**Computed elastic constant C13, bulk modulus and density of crystals that contain copper**

Below are elastic constant C13, bulk modulus and density of 10 crystals that contain copper, calculated with SevenNet-0 using SevenNet 0.13.0.

```
crystal      structure  C13 (GPa)  bulk modulus (GPa)  density (g/cm³)
Mn2CuO3         I4/mmm      132.7              141.08              5.8
Al5Ni3CuRu        P4mm      138.2              149.68              6.2
Mn3Al6CoCu2     P4/mmm      116.4              130.28              5.5
CaCuSi           P-62m       63.2               75.19              3.9
NaCu3O2           R-3m       61.8               69.09              4.6
SrGdCu10        P6/mmm       74.7               96.43              7.8
Co2Ni3Cu3         P4mm      155.2              177.54              9.0
Rb3K3Cu2O2       P-4m2       11.2               18.63              2.6
Co3Ni3Cu2         P4mm      140.3              163.26              9.0
Fe8Ni3Cu         P-3m1       34.3               85.03              8.2
```

At the top of the range in elastic constant C13 stands Co2Ni3Cu3 with 155.2 GPa. At the bottom stands Rb3K3Cu2O2 with 11.2 GPa. On the whole, bulk modulus follows elastic constant C13: where the elastic constant C13 is higher, the bulk modulus tends to be higher. CaCuSi and Fe8Ni3Cu go against this: CaCuSi has the higher elastic constant C13 of the two (63.2 GPa against 34.3 GPa), yet its bulk modulus is lower, 75.19 GPa against 85.03 GPa. Averaged over the 3 crystals that contain cobalt, the elastic constant C13 is 137.3 GPa. The remaining crystals average 73.7 GPa.